Calculated lattice parameter c and density for crystals of space group I4/mcm that contain tellurium

9 crystals of space group I4/mcm that contain tellurium were calculated with PBEsol in the unnamed code. The table gives their lattice parameter c and density. Mean atomic mass needs no calculation. The formula fixes it.

| crystal | c (Å) | density (g/cm³) | mean atomic mass (u) |
|---|---|---|---|
| NaInTe2 | 7.12 | 5.425 | 98.25 |
| KInTe2 | 7.27 | 5.108 | 102.28 |
| GaAgTe2 | 6.54 | 7.242 | 108.20 |
| RbInTe2 | 7.35 | 5.360 | 113.87 |
| KLuTe2 | 7.61 | 5.626 | 117.32 |
| GaAuTe2 | 6.99 | 9.337 | 130.47 |
| LuInTe2 | 7.52 | 7.305 | 136.25 |
| YTlTe2 | 7.78 | 7.043 | 137.12 |
| TlBiTe2 | 7.67 | 8.367 | 167.14 |

Where the lattice parameter c is larger, the mean atomic mass is usually higher too. Counterexample: NaInTe2, lattice parameter c 7.12 Å, mean atomic mass 98.25 u, against GaAgTe2, lattice parameter c 6.54 Å, mean atomic mass 108.20 u. The lattice parameter c is larger for NaInTe2, the mean atomic mass lower.

Of all entries, YTlTe2 reaches the largest lattice parameter c (7.78 Å), while GaAgTe2 has the smallest (6.54 Å). Lattice parameter c down the group, one element varied: NaInTe2 7.12 Å, KInTe2 7.27 Å, RbInTe2 7.35 Å. Each step is an increase.